I calculated the density and transverse speed of sound of 8 crystals with the cubic perovskite structure with PBEsol, using VASP, and the table lists the results.

<table>
<tr><th>crystal</th><th>density (g/cm³)</th><th>transverse speed of sound (km/s)</th></tr>
<tr><td>RbPbI3</td><td>4.62</td><td>1.227</td></tr>
<tr><td>CsPbI3</td><td>4.88</td><td>1.229</td></tr>
<tr><td>CsHgBr3</td><td>5.59</td><td>1.349</td></tr>
<tr><td>BaLiCl3</td><td>3.79</td><td>2.494</td></tr>
<tr><td>SrMoO3</td><td>6.22</td><td>3.676</td></tr>
<tr><td>SrZrO3</td><td>5.33</td><td>4.211</td></tr>
<tr><td>SrMnO3</td><td>5.81</td><td>4.421</td></tr>
<tr><td>CaLiH3</td><td>1.81</td><td>5.604</td></tr>
</table>

Of the crystals listed, SrMoO3 has the highest density, 6.22 g/cm³, and CaLiH3 the lowest, 1.81 g/cm³. In this table the transverse speed of sound and the density show no clear relation. A mean density of 5.79 g/cm³ for the 3 crystals that contain oxygen stands against a mean of 4.14 g/cm³ for all others.